**Results for crystals that contain titanium: Poisson's ratio and basal-plane product of resistivity and mean free path**

Here we look at 8 crystals that contain titanium. For each one the table gives Poisson's ratio and basal-plane product of resistivity and mean free path, calculated with PBEsol using the unnamed plane-wave code.

<table>
<tr><th>crystal</th><th>Poisson's ratio</th><th>basal-plane product of resistivity and mean free path (×10⁻¹⁶ Ω m²)</th></tr>
<tr><td>TiTaC (R3m)</td><td>0.394</td><td>11.703</td></tr>
<tr><td>Ti2CuW (P4/mmm)</td><td>0.339</td><td>7.819</td></tr>
<tr><td>TiTaMo2 (P4mm)</td><td>0.328</td><td>5.691</td></tr>
<tr><td>TiAlIr (I4mm)</td><td>0.303</td><td>15.333</td></tr>
<tr><td>TiTaAlW (P4mm)</td><td>0.302</td><td>16.884</td></tr>
<tr><td>TiWN (I4_1md)</td><td>0.292</td><td>12.208</td></tr>
<tr><td>TiTaAlRh (P4mm)</td><td>0.281</td><td>12.371</td></tr>
<tr><td>Ti2MoCN2 (P3m1)</td><td>0.250</td><td>7.543</td></tr>
</table>

The Poisson's ratio and the basal-plane product of resistivity and mean free path show no clear relation in this table. TiTaC has the highest Poisson's ratio in the table, 0.394. At the other end, Ti2MoCN2 has the lowest Poisson's ratio, 0.250.

These results come from calculations alone. They do not show that all of the crystals can be made, and some have only ever existed on paper.